Results for films with (001) faces that contain palladium: work function and net spin moment per atom

The following values of work function and net spin moment per atom were obtained from PBEsol calculations in Quantum ESPRESSO for 12 films with (001) faces that contain palladium.

| crystal | crystal structure | film | work function (eV) | net moment per atom (μB) |
|---|---|---|---|---|
| Fe2CoPd(001) | Cmcm | 4.0 Å | 4.80 | 2.06 |
| Co2Pd(001) | Immm | 4.0 Å | 4.29 | 1.45 |
| Co3NiPd(001) | – | 8 Å, Ni at the surface | 4.60 | 1.32 |
| Co3Pd2(001) | – | 8 Å, Pd at the surface | 4.53 | 1.27 |
| Co3AgPd(001) | – | 8 Å, Ag at the surface | 4.31 | 1.16 |
| Co3CuPd(001) | – | 8 Å, Cu at the surface | 4.54 | 1.14 |
| CoPd(001) | C2/m | 17.5 Å | 4.89 | 1.14 |
| Co2Pd3(001) | – | 10 Å, Co at the surface | 4.60 | 1.02 |
| Ni4Pd(001) | C2/m | 10.6 Å | 4.76 | 0.63 |
| Ni2Pd(001) | C2/c | 8.4 Å | 5.18 | 0.61 |
| NiPd(001) | C2/m | 4.3 Å | 5.18 | 0.55 |
| NiPd3(001) | C2/c | 4.4 Å | 5.27 | 0.49 |

The net spin moment per atom is largest for Fe2CoPd(001), at 2.06 μB, and smallest for NiPd3(001), at 0.49 μB. Crystals with a larger net spin moment per atom tend to have a smaller work function. An exception is found in Fe2CoPd(001) and Co3AgPd(001): although the net spin moment per atom of Fe2CoPd(001) is larger (2.06 μB against 1.16 μB), its work function is larger than that of Co3AgPd(001) (4.80 eV against 4.31 eV). The tendency is also not followed by CoPd(001) relative to Ni4Pd(001). At 1.14 μB, the net spin moment per atom of CoPd(001) is larger than that of Ni4Pd(001) (0.63 μB), whereas the work function of CoPd(001), at 4.89 eV, is larger than that of Ni4Pd(001), at 4.76 eV.